The table below lists the maximum shift of a host atom and outward shift of the neighbours of 9 cobalt vacancies, all calculated with PET-OMat-S in UPET.

| crystal | crystal structure | defect | max. shift of a host atom (Å) | mean outward shift of neighbours (Å) |
|---|---|---|---|---|
| CoNiGe2 | Pmn2_1 | Co vacancy, cell of 31 atoms | 0.2 | -0.027 |
| Al3FeCo4 | Im-3m | Co vacancy, cell of 31 atoms | 0.1 | -0.060 |
| TaNbCo4 | F-43m | Co vacancy, cell of 23 atoms | 0.1 | -0.051 |
| FeCoF4 | Cmmm | Co vacancy, cell of 23 atoms | 0.2 | 0.206 |
| CoCu5 | R-3m | Co vacancy, cell of 23 atoms | 0.3 | -0.148 |
| CoGe | P2_13 | Co vacancy, cell of 31 atoms | 0.1 | -0.036 |
| Cr2CoNiSb2 | R3m | Co vacancy, cell of 23 atoms | 0.1 | -0.060 |
| FeCo | CsCl type | Co vacancy, cell of 31 atoms | 0.1 | -0.075 |
| CaZrCo4Si4 | C2/m | Co vacancy (site 1 of 2), cell of 29 atoms | 0.2 | -0.174 |

There is no obvious link between maximum shift of a host atom and outward shift of the neighbours among these crystals.